LDA calculations in CP2K give the work function and density of states near the Fermi level of the 6 films with (10-11) faces listed here. The structures were relaxed beforehand with r2SCAN.

\begin{tabular}{lrrrr}
\hline
crystal & crystal structure & film & work function (eV) & DOS within 0.2 eV of the Fermi level (states/eV per atom) \\
\hline
ZrO(10-11) & P-62m & 7.8 Å & 3.550 & 0.4 \\
Ti(10-11) & P6/mmm & 11.4 Å & 3.904 & 1.5 \\
TiB2(10-11) & P6/mmm & 6.1 Å & 4.804 & 0.4 \\
Ag(10-11) & R-3m & 4.9 Å & 5.036 & 0.3 \\
VB2(10-11) & P6/mmm & 11.7 Å & 5.156 & 0.4 \\
MoB2(10-11) & P6/mmm & 4.1 Å & 5.397 & 0.6 \\
\hline
\end{tabular}

At 5.397 eV, the work function of MoB2(10-11) is the largest in the table. At 3.550 eV, that of ZrO(10-11) is the smallest. No clear link between density of states near the Fermi level and work function appears in these data.